Table of crystals that contain lithium with volume per atom, bulk modulus, Debye temperature and Young's modulus

For 15 crystals that contain lithium I ran PET-OMat-S calculations in UPET 0.3.1. The table gives the resulting volume per atom, bulk modulus, Debye temperature and Young's modulus.

| crystal | structure | volume per atom (Å³) | bulk modulus (GPa) | elastic Debye temperature (K) | Young's modulus (GPa) |
|---|---|---|---|---|---|
| LiFe3Co3SiGe3 | R3m | 12.32 | 148.09 | 459 | 192 |
| Li2NbSbO6 | R-3 | 10.90 | 140.19 | 642 | 226 |
| Li2ScGaO4 | C2/m | 9.83 | 105.59 | 568 | 140 |
| LiScC2 | P4/nmm | 10.79 | 98.43 | 743 | 175 |
| Li3NiC4 | Immm | 10.12 | 69.23 | 654 | 118 |
| Li2FeO3 | Cmc2_1 | 11.14 | 64.71 | 412 | 59 |
| LiNiSeS | P3m1 | 15.62 | 60.29 | 340 | 79 |
| Li2AlPTe | P4/mmm | 19.68 | 42.04 | 314 | 56 |
| SrLi2Si2 | I4/mmm | 21.35 | 34.15 | 412 | 70 |
| Li2Ag | P6/mmm | 16.27 | 33.44 | 237 | 35 |
| Li6CoSn2 | P-62m | 17.87 | 31.84 | 285 | 45 |
| Li4SiGeSe6 | Cm | 24.05 | 28.67 | 229 | 36 |
| Na3Li2Cl5 | C2/m | 20.71 | 25.52 | 324 | 38 |
| KNaLi2Se2 | P4mm | 22.96 | 22.72 | 252 | 33 |
| CaLi9Co2 | P6/mmm | 17.68 | 19.67 | 294 | 24 |

Crystals with a higher Young's modulus mostly have a higher bulk modulus too. One exception: Na3Li2Cl5 has a higher Young's modulus than Li2Ag, 38 GPa against 35 GPa, but its bulk modulus is lower, 25.52 GPa against 33.44 GPa. Averaged over the 3 crystals that contain oxygen, the bulk modulus is 103.50 GPa. For the others it is 51.17 GPa. The bulk modulus is highest for LiFe3Co3SiGe3, with 148.09 GPa, and lowest for CaLi9Co2, with 19.67 GPa.

These results say nothing about whether each crystal can actually be made, and some have never left paper.